## Minimum direct gaps of crystals of two elements

Using PBEsol0 in PySCF, the minimum direct gaps were calculated for 10 crystals of two elements, and the results are tabulated below. All structures were relaxed with rev-vdW-DF2 before these calculations. The mean atomic mass column follows directly from each formula and was not calculated.

| crystal | structure | mean atomic mass (u) | minimum direct gap (eV) |
|---|---|---|---|
| BN | R3m | 12.4 | 6.7 |
| Si3H | P-3m1 | 21.3 | 2.8 |
| GaN | zinc blende | 41.9 | 3.3 |
| MoS2 | P6_3/mmc | 53.4 | 3.0 |
| SnO | Pmn2_1 | 67.4 | 3.3 |
| HfS2 | P6_3/mmc | 80.9 | 2.4 |
| MoSe2 | P6_3/mmc | 84.6 | 2.7 |
| WSe2 | P6_3/mmc | 113.9 | 2.9 |
| MoTe2 | P6_3/mmc | 117.0 | 2.2 |
| WTe2 | P6_3/mmc | 146.3 | 2.2 |

On the whole, the minimum direct gap falls as the mean atomic mass rises. Compare SnO with Si3H: the mean atomic mass is 67.4 u against 21.3 u, so higher for SnO, while the minimum direct gap of SnO is larger, 3.3 eV against 2.8 eV. The minimum direct gap drops steadily down the group: MoS2 3.0 eV, MoSe2 2.7 eV, MoTe2 2.2 eV.